## Listing of surface energy and mean nearest-neighbour distance for films with (100) faces

The surface energy and mean nearest-neighbour distance of 10 films with (100) faces follow, all computed in MACE with MACE-MPA-0.

| crystal | crystal structure | film | surface energy (J/m²) | mean nearest-neighbour distance (Å) |
|---|---|---|---|---|
| MgHg2(100) | I4/mmm | 9.8 Å | 0.4 | 3.013 |
| Pb5SeS4(100) | C2/m | 12.3 Å | 0.3 | 2.806 |
| SrClF(100) | P4/nmm | 4.2 Å | 0.2 | 2.604 |
| InPt2As(100) | Pmn2_1 | 5.6 Å | 0.9 | 2.550 |
| Al3NiPtRh(100) | Amm2 | 6.3 Å | 1.4 | 2.532 |
| LaMnSi(100) | P4/nmm | 8.0 Å | 0.8 | 2.489 |
| Co3Cu(100) | I4/mmm | 3.5 Å | 2.1 | 2.387 |
| Sr2HfTiO6(100) | I4/m | 11.3 Å | 1.0 | 2.063 |
| HfO2(100) | P4_2/nmc | 7.2 Å | 1.0 | 2.024 |
| GeSnO4(100) | Cmmm | 9.8 Å | 1.0 | 1.924 |

A higher surface energy mostly comes with a smaller mean nearest-neighbour distance. Not every pair follows the rule. The surface energy of Co3Cu(100) is higher than that of GeSnO4(100), 2.1 J/m² against 1.0 J/m², yet its mean nearest-neighbour distance, 2.387 Å, is larger than that of GeSnO4(100), 1.924 Å. Of all entries, GeSnO4(100) shows the smallest mean nearest-neighbour distance, 1.924 Å, and MgHg2(100) the largest mean nearest-neighbour distance, 3.013 Å.